I calculated density, volume per atom and formation energy for 12 crystals that contain arsenic with PBEsol, using the unnamed plane-wave code. The results are collected in the table below.

```
crystal        structure  density (g/cm³)  volume per atom (Å³)  formation energy (eV/atom)
InAs         zinc blende             5.59                28.194                     −0.1972
GaIn6As7              R3             5.57                27.338                     −0.2083
Ga2In5As7            R3m             5.51                26.627                     −0.2055
In6SbAsP4           C222             5.13                27.236                     −0.1597
Al2SbAs           P4/mmm             5.03                20.689                     −0.0404
Zn2Si2SbAs3           C2             4.89                22.640                     −0.0985
Al4SbAs3           Pm-3m             4.86                19.424                     −0.1164
ZnSiAs2            I-42d             4.74                21.288                     −0.1724
AlAs                Cmcm             4.69                18.037                     −0.2375
Ga4AsP3              R3m             4.48                20.717                     −0.3795
AlIn2AsP2             Cm             4.46                24.399                     −0.3065
Li9SbAs2            Immm             3.07                15.067                     −0.6790
```

Sorting by volume per atom shows a tendency: the crystals with a larger volume per atom mostly have a higher density. This does not hold for AlIn2AsP2 and Al2SbAs. Although AlIn2AsP2 has the larger volume per atom (24.399 Å³ against 20.689 Å³), its density of 4.46 g/cm³ is lower than that of Al2SbAs, 5.03 g/cm³. For every crystal the density follows from two numbers: the mean atomic mass in u and the volume per atom in Å³. Their quotient, multiplied by 1.6605, is the density in g/cm³. Of all the crystals, InAs has the highest density, at 5.59 g/cm³, and Li9SbAs2 has the lowest, at 3.07 g/cm³. For the 5 crystals that contain indium, the density averages 5.25 g/cm³. For all other crystals in the table it averages 4.54 g/cm³.